Results for films that contain selenium: surface energy and mean nearest-neighbour distance

Calculated surface energy and mean nearest-neighbour distance for 15 films that contain selenium are tabulated here. Method: Stillinger-Weber, program: LAMMPS.

| crystal | crystal structure | film | surface energy (J/m²) | mean nearest-neighbour distance (Å) |
|---|---|---|---|---|
| Cd2Hg2Te3Se(11-20) | R3m | 11.6 Å | 0.514 | 2.7313 |
| Cd2Hg3Te3Se2(010) | Cm | 9.2 Å | 0.530 | 2.6815 |
| HgSe(110) | zinc blende | 6.6 Å | 0.532 | 2.6344 |
| Cd3HgTe3Se(11-20) | R3m | 11.3 Å | 0.562 | 2.7335 |
| Cd3TeSeS(010) | Imm2 | 8.8 Å | 0.722 | 2.6094 |
| Zn3Hg2Se5(100) | Imm2 | 8.2 Å | 0.752 | 2.4939 |
| Zn5Te3Se2(11-20) | R3m | 8.4 Å | 0.760 | 2.5440 |
| ZnCdSe2(11-20) | R3m | 8.3 Å | 0.831 | 2.4936 |
| Cd2SeS(100) | Pmn2_1 | 8.4 Å | 0.841 | 2.5504 |
| Zn4CdSe5(11-20) | R3m | 8.2 Å | 0.891 | 2.4673 |
| ZnSe(110) | zinc blende | 8.0 Å | 0.950 | 2.4548 |
| Zn6Se5S(010) | Cm | 6.0 Å | 0.962 | 2.4158 |
| Zn3Se2S(11-20) | P3m1 | 8.0 Å | 1.005 | 2.4031 |
| Zn2SeS(11-20) | R3m | 7.9 Å | 1.040 | 2.3800 |
| Zn3SeS2(010) | Imm2 | 5.8 Å | 1.145 | 2.3744 |

The mean nearest-neighbour distance ranges from 2.3744 Å for Zn3SeS2(010) to 2.7335 Å for Cd3HgTe3Se(11-20). The surface energy tends to fall as the mean nearest-neighbour distance rises, with some exceptions. Not every pair follows this. For Cd3HgTe3Se(11-20) the mean nearest-neighbour distance is 2.7335 Å, for Cd2Hg3Te3Se2(010) it is 2.6815 Å, yet the surface energy of Cd3HgTe3Se(11-20), at 0.562 J/m², is higher than the 0.530 J/m² of Cd2Hg3Te3Se2(010).